## Formation energy, bulk modulus, mean nearest-neighbour distance and density in a set of crystals that contain mercury

Here are 18 crystals that contain mercury. The columns show formation energy, bulk modulus, mean nearest-neighbour distance and density. These are calculated values. The method is r2SCAN, and the program is the unnamed code.

```
crystal         structure  formation energy (eV/atom)  bulk modulus (GPa)  mean nearest-neighbour distance (Å)  density (g/cm³)
Li4Mg3Hg            Im-3m                      -0.137                29.6                                2.911             3.29
HgTe          zinc blende                      -0.199                40.1                                2.846             7.67
HgCdTe2                Cm                      -0.380                40.1                                2.839             6.67
LaAl3Hg              I4mm                      -0.453                77.4                                2.764             6.40
NaHgP              P6_3mc                      -0.262                32.9                                2.641             5.53
Cd2HgSe2S           I-4m2                      -0.605                53.9                                2.609             6.11
Hg3SeS2              P3m1                      -0.229                55.0                                2.590             7.58
Hg4SeS3              P3m1                      -0.229                55.8                                2.580             7.54
ZnCdHgSe3            P3m1                      -0.592                54.0                                2.558             6.32
Cd5HgSeS5            P31m                      -0.717                58.4                                2.555             5.32
Zn4Hg2Te3Se3         P3m1                      -0.502                50.8                                2.552             6.39
ZnHg3Se4            P-43m                      -0.390                53.3                                2.548             7.37
ZnHgSe2                Cm                      -0.525                56.1                                2.512             6.78
BeCdHgSe3            P3m1                      -0.538                54.9                                2.438             6.20
Be2CdHgS4            P3m1                      -0.725                69.6                                2.241             4.84
ZnCdHgO3             C2/m                      -1.026                94.9                                2.084             8.92
BaMg2Hg3O6           C2/m                      -1.659                79.9                                2.060             7.63
CaMg2Hg3O6           C2/m                      -1.752                94.8                                2.029             7.50
```

Li4Mg3Hg has the highest formation energy in the table, at -0.137 eV/atom. CaMg2Hg3O6 has the lowest, at -1.752 eV/atom. There is a trend here. Where the formation energy is higher, the mean nearest-neighbour distance is mostly larger as well. An exception is ZnHg3Se4 compared with Cd2HgSe2S. Its formation energy is higher: -0.390 eV/atom versus -0.605 eV/atom. Its mean nearest-neighbour distance is smaller: 2.548 Å versus 2.609 Å. Hg4SeS3 and LaAl3Hg likewise go against the tendency. The formation energy of Hg4SeS3 is -0.229 eV/atom, and that of LaAl3Hg is -0.453 eV/atom. The higher formation energy belongs to Hg4SeS3. Even so, Hg4SeS3 has the smaller mean nearest-neighbour distance. Its value is 2.580 Å, compared with 2.764 Å for LaAl3Hg. 3 of the crystals contain oxygen. Their mean formation energy is -1.479 eV/atom. For the others it is -0.432 eV/atom.